## Crystals that contain antimony: mean nearest-neighbour distance, elastic constant C11, shear modulus and longitudinal speed of sound

For 12 crystals that contain antimony, the table gives the mean nearest-neighbour distance, elastic constant C11, shear modulus and longitudinal speed of sound as calculated with r2SCAN+rVV10 using VASP 6.6.1.

| crystal | mean nearest-neighbour distance (Å) | C11 (GPa) | shear modulus (GPa) | longitudinal speed of sound (km/s) |
|---|---|---|---|---|
| Al3SbAs2 (I-4m2) | 2.5037 | 132 | 39.3 | 5.593 |
| TaFeSb (half-Heusler) | 2.5573 | 366 | 99.8 | 5.320 |
| InSb (zinc blende) | 2.8262 | 66 | 22.4 | 3.660 |
| GaSb (zinc blende) | 2.6456 | 85 | 31.4 | 4.150 |
| SnSb (rock salt) | 3.0561 | 138 | 31.3 | 3.839 |
| InAlSb2 (P-4m2) | 2.7170 | 93 | 26.6 | 4.169 |
| YSb (rock salt) | 3.0960 | 158 | 40.7 | 4.505 |
| InBSbP (R3m) | 2.1936 | 148 | 48.9 | 5.221 |
| AlSb (zinc blende) | 2.6705 | 87 | 32.0 | 4.873 |
| NiSb2O6 (P-31m) | 2.0058 | 336 | 76.5 | 6.314 |
| AlGa2SbP2 (P3m1) | 2.4013 | 144 | 45.3 | 5.655 |
| GaIn3Sb4 (P-43m) | 2.7321 | 69 | 23.7 | 3.724 |

As a rule, the shear modulus is higher where the longitudinal speed of sound is higher, with some exceptions. Compared with InBSbP, Al3SbAs2 has the higher longitudinal speed of sound (5.593 km/s against 5.221 km/s) and still the lower shear modulus (39.3 GPa against 48.9 GPa).

A further exception: AlGa2SbP2 has a higher longitudinal speed of sound than TaFeSb (5.655 km/s against 5.320 km/s), while the shear modulus of AlGa2SbP2 (45.3 GPa) is lower than that of TaFeSb (99.8 GPa). The longitudinal speed of sound hardly separates TaFeSb from InBSbP (5.320 km/s against 5.221 km/s), while the shear modulus does (99.8 GPa against 48.9 GPa).